Calculated volume per atom and density of states near the Fermi level: crystals that contain lithium

The following 9 crystals that contain lithium are listed with their volume per atom and density of states near the Fermi level, as calculated in SIESTA with LDA. Mean atomic mass is fixed by the formula and is not a calculated quantity.

| crystal | structure | mean atomic mass (u) | volume per atom (Å³) | DOS within 0.2 eV of the Fermi level (states/eV per atom) |
|---|---|---|---|---|
| LiAu2Sn2Pb | R3m | 140.92 | 23.2 | 0.472 |
| LiInSn | half-Heusler | 80.16 | 24.2 | 0.058 |
| LiCdPtSn | F-43m | 108.28 | 16.8 | 0.245 |
| LiSc2Ir | Heusler | 72.27 | 16.2 | 0.602 |
| Li2GaAu | F-43m | 70.14 | 14.1 | 0.284 |
| Li5In4 | P-3m1 | 54.89 | 18.0 | 0.155 |
| LiZnAuSn | F-43m | 97.00 | 16.5 | 0.218 |
| LiIn2BiSe2 | I-4m2 | 100.58 | 28.6 | 0.093 |
| Li4NiPdAs4 | C2/m | 49.26 | 16.6 | 0.204 |

The highest density of states near the Fermi level belongs to LiSc2Ir, at 0.602 states/eV per atom. The lowest belongs to LiInSn, at 0.058 states/eV per atom. The table shows a tendency toward a smaller volume per atom in crystals with a higher density of states near the Fermi level.

Compare LiAu2Sn2Pb and LiZnAuSn: density of states near the Fermi level 0.472 states/eV per atom against 0.218 states/eV per atom, volume per atom 23.2 Å³ against 16.5 Å³. Here the higher density of states near the Fermi level comes with a volume per atom that is larger. Mean density of states near the Fermi level: 0.102 states/eV per atom for the 3 crystals that contain indium, 0.337 states/eV per atom for the rest. LDA usually underestimates volumes slightly. Densities are therefore slightly overestimated.